Using CP2K 2026.2 with PBE, I obtained maximum atomic spin moment and gap between filled and empty levels for 10 point defects in crystals that contain chromium. These are listed in the table. I took the crystal structures from a previous relaxation with PBEsol.

```
crystal     crystal structure                                             defect  max. spin moment of an atom (μB)  gap between filled and empty levels (eV)
CrCuS2                    R3m                         Pd-doped, cell of 28 atoms                             3.152                                      0.00
Cr2S3                     R-3                   B interstitial, cell of 31 atoms                             2.939                                      0.03
Cr3AlCl4O4                  –  O vacancy (next to 4 Cr), sheet, cell of 23 atoms                             3.104                                      0.74
ZnCr2O4                spinel                       Zn vacancy, cell of 27 atoms                             2.906                                      0.00
NaLiCrO4                 Cmcm                         Ta-doped, cell of 28 atoms                             0.288                                      0.00
KCrAs2S7                   C2                         Te-doped, cell of 33 atoms                             3.042                                      0.59
CrGeTe3                     –                  Al-doped, sheet, cell of 30 atoms                             3.537                                      0.54
LiCrPBr                  P3m1                         Te-doped, cell of 36 atoms                             3.403                                      0.00
CrBO3                    R-3c                                           16.7% Cl                             3.584                                      0.00
CrF2                   P2_1/c   4.17% O, −1.2% biaxial strain in the (100) plane                             4.053                                      0.30
```

Pd-doped CrCuS2 and the O vacancy in Cr3AlCl4O4 have nearly the same maximum atomic spin moment (3.152 μB and 3.104 μB), but clearly different gaps between filled and empty levels: 0.00 eV and 0.74 eV. No clear connection between the maximum atomic spin moment and the gap between filled and empty levels shows up in these results.